Calculated densities of states near the Fermi level of crystals that contain titanium

The table lists densities of states near the Fermi level for 12 crystals that contain titanium, calculated with WC in FLEUR MaX-R8.1. The structures used here are PBE relaxations. Mean atomic masses come from the formulas, not from the calculations.

| crystal | DOS within 0.2 eV of the Fermi level (states/eV per atom) | mean atomic mass (u) |
|---|---|---|
| Hf3TiC4 (Cmmm) | 0.149 | 79 |
| TiMoB2 (I4_1md) | 0.242 | 41 |
| TiTaSi4 (F222) | 0.262 | 57 |
| TiTa2C3 (Immm) | 0.311 | 74 |
| TiWSi4 (F222) | 0.334 | 57 |
| TiMn2Mo (Heusler) | 0.363 | 63 |
| Ti3VCN3 (Amm2) | 0.429 | 31 |
| TiAl2 (Cmmm) | 0.449 | 34 |
| TiMo3CN3 (P3m1) | 0.581 | 49 |
| Ti6Sn2B (P-62m) | 0.670 | 59 |
| Ti2NbRu4Mo (Pmmm) | 0.883 | 86 |
| TiTaIr4 (F-43m) | 1.323 | 166 |

TiTaIr4 has the highest density of states near the Fermi level in the table, 1.323 states/eV per atom, and Hf3TiC4 the lowest, 0.149 states/eV per atom. In this table the mean atomic mass and the density of states near the Fermi level show no clear relation. Not every crystal here is known to be makeable. Calculations of this kind cannot settle that, and some of these crystals exist only on paper.